**Outward shift of the neighbours and defect formation energy across point defects in crystals that contain nitrogen**

What follows are the calculated outward shift of the neighbours and defect formation energy of 7 point defects in crystals that contain nitrogen. The method was MACE-MPA-0, and the program was MACE.

```
crystal,crystal structure,defect,mean outward shift of neighbours (Å),defect formation energy (eV)
Ti3NbCN3,R3m,"Ti vacancy (site 1 of 3), cell of 31 atoms",0.07,3.339
Y3Sc4InN8,Pm,"Y-on-Sc antisite (site 3 of 4), cell of 32 atoms",0.07,0.484
ZrHf2CN2,P-3m1,"C-on-N antisite, cell of 24 atoms",-0.01,1.342
Al4GaN5,R3m,"Ga-on-Al antisite (site 2 of 4), cell of 40 atoms",0.05,1.855
Hf5C2N3,R-3m,"Hf vacancy (next to 6 C), cell of 29 atoms",0.10,6.688
CrMo3N4,P-6m2,"Cr-on-Mo antisite (site 2 of 2), cell of 32 atoms",-0.05,0.114
Ga5InN6,Cm,"Ga vacancy (site 2 of 5), cell of 23 atoms",0.12,6.845
```

The defect formation energy spans a range from 0.114 eV for the Cr-on-Mo antisite in CrMo3N4 to 6.845 eV for the Ga vacancy in Ga5InN6. Look down the table, and a pattern appears. A higher defect formation energy generally goes with a larger outward shift of the neighbours. Compare the Ga-on-Al antisite in Al4GaN5 with the Y-on-Sc antisite in Y3Sc4InN8. The defect formation energy is 1.855 eV for the Ga-on-Al antisite in Al4GaN5 and 0.484 eV for the Y-on-Sc antisite in Y3Sc4InN8. The outward shift of the neighbours is 0.05 Å for the Ga-on-Al antisite in Al4GaN5 and 0.07 Å for the Y-on-Sc antisite in Y3Sc4InN8. So the Ga-on-Al antisite in Al4GaN5 has the higher defect formation energy but the smaller outward shift of the neighbours. No defect here is charged. Atoms added or removed are exchanged with the pure elements.